# Calculated maximum zone-centre phonon frequency without LO shift, elastic constant C44, volume per atom and elastic constant C33 of crystals of space group P-3m1

In this example we consider 18 crystals of space group P-3m1. For each of them the maximum zone-centre phonon frequency without LO shift, elastic constant C44, volume per atom and elastic constant C33 were calculated at the PET-OMat-S level using UPET 0.3.1, and the results are collected in the following table.

| crystal | max. phonon at Γ, no LO shift (cm⁻¹) | C44 (GPa) | volume per atom (Å³) | C33 (GPa) |
|---|---|---|---|---|
| Zr2NbCN2 | 583.7 | 175.84 | 12.03 | 400.7 |
| Ta2CrC3 | 626.1 | 197.45 | 10.43 | 393.9 |
| Hf3TiNb2N6 | 548.4 | 176.25 | 11.15 | 374.5 |
| TaV5Si2C4 | 649.2 | 165.15 | 11.04 | 348.7 |
| Hf3Fe6Sn2C | 312.1 | 12.59 | 13.89 | 336.4 |
| NbMo2 | 230.3 | 99.72 | 16.52 | 301.6 |
| Co6Ag | 287.7 | 49.36 | 11.91 | 283.6 |
| Mg4CdSnO6 | 575.5 | 44.89 | 11.34 | 279.5 |
| TiCrAlC | 680.9 | 119.13 | 12.54 | 270.2 |
| Fe3Pd | 271.3 | 67.02 | 11.97 | 251.1 |
| CoIr2Si6 | 360.3 | 57.97 | 14.71 | 220.7 |
| NbMnAs2 | 251.0 | 133.10 | 16.97 | 194.9 |
| CaMg2N2 | 473.9 | 86.54 | 13.42 | 166.9 |
| TiCrSe2 | 234.9 | 69.15 | 17.94 | 131.0 |
| CeAg2As2 | 170.6 | 23.24 | 22.26 | 111.9 |
| BaSrIn4Sb4 | 171.6 | 18.91 | 36.04 | 51.2 |
| KEuAu2As2 | 164.8 | 13.34 | 26.22 | 43.5 |
| Cs2CrAgCl6 | 291.7 | 1.14 | 31.30 | 26.2 |

Among these crystals, the maximum zone-centre phonon frequency without LO shift is highest for TiCrAlC and lowest for KEuAu2As2, with values of 680.9 cm⁻¹ and 164.8 cm⁻¹ respectively. In most cases, a crystal whose maximum zone-centre phonon frequency without LO shift is higher has a volume per atom that is smaller. The tendency does not hold for every pair. Compare TiCrAlC and Hf3TiNb2N6: TiCrAlC has the higher maximum zone-centre phonon frequency without LO shift (680.9 cm⁻¹ against 548.4 cm⁻¹), while its volume per atom is larger (12.54 Å³ against 11.15 Å³). The same kind of deviation appears for Cs2CrAgCl6 and NbMo2. The maximum zone-centre phonon frequency without LO shift is higher for Cs2CrAgCl6 (291.7 cm⁻¹) than for NbMo2 (230.3 cm⁻¹), and yet Cs2CrAgCl6 has the larger volume per atom, 31.30 Å³ compared with 16.52 Å³.